Crystals that contain carbon: longitudinal speed of sound, maximum zone-centre phonon frequency without LO shift and Debye temperature

The table lists the longitudinal speed of sound, maximum zone-centre phonon frequency without LO shift and Debye temperature of 13 crystals that contain carbon. All values were calculated with LDA in SIESTA 5.4.2.

| crystal | structure | longitudinal speed of sound (km/s) | max. phonon at Γ, no LO shift (cm⁻¹) | elastic Debye temperature (K) |
|---|---|---|---|---|
| MgSnSeC | R3m | 3.930 | 649 | 207.34 |
| CuTeCN | P6_3mc | 3.986 | 2157 | 208.77 |
| Hf3AlC | Pm-3m | 4.987 | 653 | 353.60 |
| SnPbC2 | P-4m2 | 4.940 | 594 | 375.19 |
| GePbC2 | P-4m2 | 5.484 | 642 | 445.12 |
| Ge3C | P-4m2 | 5.810 | 564 | 445.18 |
| Ga2CS | P3m1 | 6.047 | 642 | 463.17 |
| TaSiC2 | R3m | 6.548 | 744 | 500.90 |
| Zr3CN | R3c | 7.040 | 590 | 525.12 |
| TaC | rock salt | 6.818 | 575 | 605.90 |
| Sc2CN | R-3m | 8.978 | 627 | 736.11 |
| V4CN3 | Cmmm | 9.750 | 737 | 899.17 |
| SiC | P6_3mc | 12.207 | 931 | 1163.62 |

Of all entries, CuTeCN has the highest maximum zone-centre phonon frequency without LO shift: 2157 cm⁻¹. At the other end is Ge3C, with 564 cm⁻¹. The maximum zone-centre phonon frequency without LO shift does not predict the Debye temperature here. No clear tendency is visible. Compare TaSiC2 and V4CN3. Maximum zone-centre phonon frequency without LO shift: 744 cm⁻¹ and 737 cm⁻¹. Debye temperature: 500.90 K and 899.17 K. Similar maximum zone-centre phonon frequency without LO shift, different Debye temperature.